### Density and band gap for crystals of space group Cmmm that contain tellurium

The following table gives density and band gap for 7 crystals of space group Cmmm that contain tellurium. These are calculated values, obtained with VASP at the PBEsol level. It should be borne in mind that some of these crystals exist only on paper, and the calculations do not establish whether all of them can be made.

```json
[
  {"crystal": "Na2YTe2F", "density (g/cm³)": 4.066, "band gap (eV)": 0.84},
  {"crystal": "TaFeTe2O2", "density (g/cm³)": 8.332, "band gap (eV)": 0.00},
  {"crystal": "K2YTe2F", "density (g/cm³)": 4.013, "band gap (eV)": 0.92},
  {"crystal": "Li2YTe2F", "density (g/cm³)": 3.992, "band gap (eV)": 0.40},
  {"crystal": "MgSn2PbTe4", "density (g/cm³)": 6.701, "band gap (eV)": 0.00},
  {"crystal": "Zn6Te5Se", "density (g/cm³)": 6.970, "band gap (eV)": 0.00},
  {"crystal": "Rb2YTe2F", "density (g/cm³)": 4.552, "band gap (eV)": 0.77}
]
```

The data suggest that the band gap is generally smaller for crystals with a higher density. Compare Na2YTe2F with Li2YTe2F: density 4.066 g/cm³ against 3.992 g/cm³, band gap 0.84 eV against 0.40 eV. Here the higher density comes with a larger band gap, contrary to the tendency.

Going down the group, with only one element changing, the band gap does not move steadily in one direction: Li2YTe2F 0.40 eV, Na2YTe2F 0.84 eV, K2YTe2F 0.92 eV, Rb2YTe2F 0.77 eV. Although the density of K2YTe2F (4.013 g/cm³) is close to that of Li2YTe2F (3.992 g/cm³), their band gaps differ markedly: 0.92 eV against 0.40 eV. Splitting the table, the 4 crystals that contain fluorine give a mean band gap of 0.73 eV and the others 0.00 eV.